## Results for films with (110) faces, electron affinity, minimum direct gap and ionisation energy

Below are electron affinity, minimum direct gap and ionisation energy for 6 films with (110) faces. Every value comes from BLYP calculations done in VASP. For the structures, a prior PBE relaxation was used.

```
crystal         crystal structure    film  electron affinity (eV)  minimum direct gap (eV)  ionisation energy (eV)
HfPtSe2S2(110)               Imm2  10.6 Å                   5.115                      0.3                   5.368
In2Ge2O7(110)                C2/m  15.9 Å                   5.798                      1.6                   7.256
AlAs(110)             zinc blende   6.1 Å                   4.625                      0.7                   5.118
InSb(110)             zinc blende   4.7 Å                   3.583                      1.3                   4.545
YScN2(110)                 P4/mmm  11.8 Å                   2.805                      0.2                   2.993
ScBN2(110)                   C2/m   7.8 Å                   2.262                      1.9                   4.144
```

Sorting by ionisation energy roughly sorts by electron affinity as well, with a higher ionisation energy usually meaning a larger electron affinity. An exception is ScBN2(110) against YScN2(110). Its ionisation energy is higher (4.144 eV against 2.993 eV), yet its electron affinity is smaller (2.262 eV against 2.805 eV).